Point defects in crystals that contain iridium compared by substitution energy and density of states near the Fermi level

Below are the substitution energy and density of states near the Fermi level of 10 point defects in crystals that contain iridium. All values come from HSE06 calculations run in the unnamed plane-wave code.

| crystal | crystal structure | defect | substitution energy (eV) | DOS within 0.4 eV of the Fermi level (states/eV per atom) |
|---|---|---|---|---|
| IrGe4 | P3_121 | Pt-doped, cell of 30 atoms | 0.1 | 0.16 |
| IrO2 | P4_2/mnm | Zr-doped, cell of 24 atoms | -7.2 | 0.33 |
| IrSn2 | fluorite | Pt-doped, cell of 24 atoms | -0.7 | 0.33 |
| TaAl4Ir5 | P4/mmm | Nb-doped, cell of 40 atoms | 0.1 | 0.15 |
| Ir | fcc | Cr-doped, cell of 27 atoms | -0.1 | 0.60 |
| BaIn9Ir2 | P6/mmm | Cd-doped, cell of 24 atoms | 0.1 | 0.18 |
| VIr | P4/mmm | W-doped, cell of 32 atoms | 0.5 | 0.69 |
| Zr2PtIr3Si4 | P-4m2 | Hf-doped, cell of 30 atoms | 0.4 | 0.27 |
| NbIr | P4/mmm | Ta-doped, cell of 32 atoms | -0.3 | 0.65 |
| Ir3W | P6_3/mmc | Ni-doped, cell of 24 atoms | 0.8 | 0.44 |

For this set of crystals, knowing the density of states near the Fermi level tells us little about the substitution energy. The substitution energy is highest for Ni-doped Ir3W (0.8 eV) and lowest for Zr-doped IrO2 (-7.2 eV).

All defects here are neutral. Their energies assume atoms are exchanged with the pure elements.